Density, band gap and formation energy of crystals of space group I-42m

This table gives 12 crystals of space group I-42m with their density, band gap and formation energy, calculated in the unnamed code with PBE. With PBE, calculated band gaps usually fall below measured values. These calculations do not show whether all of these crystals can be made. Some exist only on paper.

| crystal | density (g/cm³) | band gap (eV) | formation energy (eV/atom) |
|---|---|---|---|
| ZrHf3In6Au6 | 12.7 | 0.0 | -0.2727 |
| Hf3TiO8 | 8.8 | 3.4 | -3.3147 |
| HfSn3O8 | 7.8 | 1.6 | -1.9541 |
| SrSn2PbO6 | 7.5 | 1.4 | -1.7696 |
| BaCaHf2O6 | 7.5 | 4.1 | -3.2858 |
| AlFe6AsN2 | 7.4 | 0.0 | -0.1560 |
| ZrSn3O8 | 6.7 | 1.7 | -1.9449 |
| SrZr2PbO6 | 6.7 | 3.4 | -2.8677 |
| VAg3O4 | 5.8 | 0.6 | -1.0817 |
| SrCaSn2O6 | 5.7 | 1.8 | -2.1701 |
| YTiAl2O6 | 4.9 | 0.0 | -2.9068 |
| Be3CoO4 | 3.8 | 0.8 | -2.1051 |

- Band gap tends to be smaller where formation energy is higher.
- One exception: the formation energy of ZrSn3O8 is higher than that of YTiAl2O6, -1.9449 eV/atom against -2.9068 eV/atom, yet its band gap, 1.7 eV, is larger than 0.0 eV.
- For SrZr2PbO6 and YTiAl2O6, formation energy nearly matches (-2.8677 eV/atom vs -2.9068 eV/atom), but band gap does not (3.4 eV vs 0.0 eV).